Calculated maximum gap near the Fermi level and maximum shift of a host atom for point defects in crystals that contain aluminium

I calculated the maximum gap near the Fermi level and maximum shift of a host atom of 11 point defects in crystals that contain aluminium with PBEsol in VASP, and the results are in the table below.

| crystal | crystal structure | defect | max. gap near the Fermi level (eV) | max. shift of a host atom (Å) |
|---|---|---|---|---|
| ScAlN2 | P4/mmm | Sc-on-Al antisite, cell of 32 atoms | 0.448 | 0.086 |
| Al3Ga2Sb4As | R3m | As-on-Al antisite (site 2 of 3), cell of 30 atoms | 0.594 | 0.173 |
| ScAlCO | P6_3mc | C vacancy, cell of 31 atoms | 0.816 | 0.086 |
| Al7Te10 | R32 | Te vacancy (site 1 of 5), cell of 33 atoms | 0.822 | 0.571 |
| Al2AsP | R3m | P vacancy, −1% biaxial strain in the (0001) plane, cell of 27 atoms | 0.839 | 0.580 |
| AlN | zinc blende | N interstitial, cell of 33 atoms | 1.437 | 0.492 |
| AlGa5N6 | P3m1 | Cu interstitial, cell of 49 atoms | 1.910 | 0.140 |
| GaAlN2 | Cm | N vacancy (site 2 of 6), cell of 23 atoms | 1.948 | 0.089 |
| ScAlCu2O4 | C2/m | Sc-on-Al antisite, cell of 32 atoms | 2.103 | 0.168 |
| ScAlGaInO6 | R3 | In-on-Ga antisite, cell of 40 atoms | 3.013 | 0.167 |
| MgAl2O4 | Imma | Mg-on-Al antisite (4-fold site), cell of 28 atoms | 4.823 | 0.124 |

The maximum gap near the Fermi level does not follow the maximum shift of a host atom in any obvious pattern here. On average, the maximum shift of a host atom is 0.127 Å for the 4 crystals that contain scandium and 0.310 Å for the remaining ones.